**Results for density, maximum zone-centre phonon frequency without LO shift, volume per atom and shear modulus of crystals of space group Pmmm**

The density, maximum zone-centre phonon frequency without LO shift, volume per atom and shear modulus of 6 crystals of space group Pmmm have been calculated with r2SCAN, using the unnamed code. The results are collected in the following table.

```
crystal,density (g/cm³),"max. phonon at Γ, no LO shift (cm⁻¹)",volume per atom (Å³),shear modulus (GPa)
TiTaAl2,7.2,319.1,16.26,80.07
HfVSi2,7.9,394.8,15.07,64.76
MnInNiRh,9.4,241.8,14.64,60.32
MnGaNiRh,9.1,275.9,13.02,61.38
MnAlNiRh,7.8,350.3,12.93,86.31
MgAl3B8,3.1,975.0,8.59,109.29
```

Crystals with a higher shear modulus tend to have a lower density. One exception is given by MnAlNiRh, whose shear modulus (86.31 GPa) is higher than that of TiTaAl2 (80.07 GPa) while its density (7.8 g/cm³) is higher than that of TiTaAl2 (7.2 g/cm³). The shear modulus ranges from 60.32 GPa for MnInNiRh to 109.29 GPa for MgAl3B8.